## Maximum atomic spin moment and degree of spin polarisation near the Fermi level, calculated for crystals that contain vanadium

The table gives maximum atomic spin moment and degree of spin polarisation near the Fermi level for 7 crystals that contain vanadium, calculated with revPBE in GPAW 26.7.0. The crystal structures were relaxed beforehand with PBE+D3(BJ). The mean atomic mass is not a calculated result but follows from the formula.

```
crystal    structure  mean atomic mass (u)  max. spin moment of an atom (μB)  degree of spin polarisation (%)
VReSe4         P-6m2                    92                              0.34                            15.45
VReSeS3         P3m1                    69                              0.53                             5.15
VReSe2S2       P-6m2                    77                              0.58                            19.10
VWSe2S2        P-6m2                    76                              0.68                             4.68
VSn2Se3S3       P3m1                    69                              1.31                            80.00
VPtTe4          P2/m                   126                              1.60                            49.26
VCl3             R-3                    39                              1.82                           100.00
```

The largest maximum atomic spin moment is that of VCl3, at 1.82 μB, and the smallest is that of VReSe4, at 0.34 μB. Where the maximum atomic spin moment is larger, the degree of spin polarisation near the Fermi level is mostly higher too. An exception is VWSe2S2. Its maximum atomic spin moment, 0.68 μB, is larger than that of VReSe4, 0.34 μB, but its degree of spin polarisation near the Fermi level, 4.68 %, is lower than the 15.45 % of VReSe4. Mean maximum atomic spin moment: 0.48 μB for the 3 crystals that contain rhenium, 1.35 μB for the others.